A table of films that contain sulfur with their ionisation energy, minimum direct gap and electron affinity

The table below lists the ionisation energy, minimum direct gap and electron affinity of 8 films that contain sulfur, all calculated with r2SCAN+SOC in the unnamed plane-wave code. The atomic positions and cell shapes were taken from a relaxation with r2SCAN.

```
crystal         crystal structure    film  ionisation energy (eV)  minimum direct gap (eV)  electron affinity (eV)
CuAsS(100)                   Pnma  16.9 Å                   4.385                     0.33                   4.210
Cu2GeS3(100)                 Imm2   9.4 Å                   5.286                     0.41                   4.888
InBiS2(010)                P2_1/m  11.1 Å                   5.365                     0.70                   4.737
Ag2S(100)                P4_32_12   4.5 Å                   5.087                     0.79                   4.300
HgGeS(11-20)                 P3m1   8.9 Å                   5.250                     1.17                   4.438
InCdSbS(11-20)                R3m   6.6 Å                   5.291                     1.44                   3.886
CuSiAsS(11-20)                R3m   3.8 Å                   5.486                     1.47                   4.033
LaHS(100)                  P4/nmm   8.1 Å                   4.341                     1.66                   2.681
```

Of all the crystals listed, LaHS(100) has the largest minimum direct gap, 1.66 eV, while CuAsS(100) has the smallest, 0.33 eV. Now compare electron affinity with minimum direct gap. On the whole, the crystals with a larger electron affinity are the ones whose minimum direct gap is smaller. A departure from this is found for InBiS2(010) and CuAsS(100). Although the electron affinity of InBiS2(010) is larger (4.737 eV versus 4.210 eV), its minimum direct gap is larger (0.70 eV versus 0.33 eV).